The table below gives calculated values of the mean nearest-neighbour distance, estimated Vickers hardness and bulk modulus for 7 crystals that contain aluminium. All calculations used PW91 as implemented in GPAW.

| crystal | mean nearest-neighbour distance (Å) | estimated Vickers hardness (GPa) | bulk modulus (GPa) |
|---|---|---|---|
| AlP (zinc blende) | 2.3843 | 7.1 | 83 |
| Al4SbAs3 (P-43m) | 2.5196 | 5.5 | 62 |
| Ga3AlAs4 (P-43m) | 2.4851 | 6.1 | 65 |
| GaAl3As4 (P-43m) | 2.4817 | 6.1 | 67 |
| AlAs (zinc blende) | 2.4805 | 6.1 | 68 |
| AlSb (zinc blende) | 2.6890 | 4.4 | 50 |
| AlN (wurtzite) | 1.9042 | 18.3 | 196 |

A higher estimated Vickers hardness mostly goes together with a smaller mean nearest-neighbour distance. For AlP 7.1 GPa, AlAs 6.1 GPa, AlSb 4.4 GPa, each step down the group lowers the estimated Vickers hardness. Among the crystals listed, the highest estimated Vickers hardness is found for AlN, at 18.3 GPa, while AlSb has the lowest, at 4.4 GPa. The 4 crystals that contain arsenic have a mean estimated Vickers hardness of 5.9 GPa, compared with 9.9 GPa for the rest.